For this screening we calculated the mean nearest-neighbour distance, work function and surface energy of 7 films that contain arsenic using PBEsol as implemented in Quantum ESPRESSO, and the results are collected in the table.

```
crystal          crystal structure   film  mean nearest-neighbour distance (Å)  work function (eV)  surface energy (J/m²)
ZrCuSiAs(100)               P4/nmm  3.6 Å                               2.4537                4.76                   1.66
CuAsS(010)                    Pnma  7.5 Å                               2.2305                5.05                   0.51
NiAs(11-20)              NiAs type  5.4 Å                               2.3269                4.88                   1.27
Li4NiPdAs4(100)               C2/m  6.3 Å                               2.5159                3.32                   0.35
CaPd2As2(100)               I4/mmm  6.4 Å                               2.5721                4.12                   0.94
B3Sb2As(100)                  Imm2  5.4 Å                               2.1018                5.19                   1.40
ZnCoAsBr(11-20)                R3m  7.0 Å                               2.3412                4.46                   0.19
```

The largest work function belongs to B3Sb2As(100) and the smallest work function to Li4NiPdAs4(100), with 5.19 eV and 3.32 eV respectively. There is a general tendency for a larger mean nearest-neighbour distance to come with a smaller work function, with some exceptions. Compare ZrCuSiAs(100) with ZnCoAsBr(11-20): the mean nearest-neighbour distance is larger for ZrCuSiAs(100) (2.4537 Å against 2.3412 Å), while the work function is larger (4.76 eV against 4.46 eV).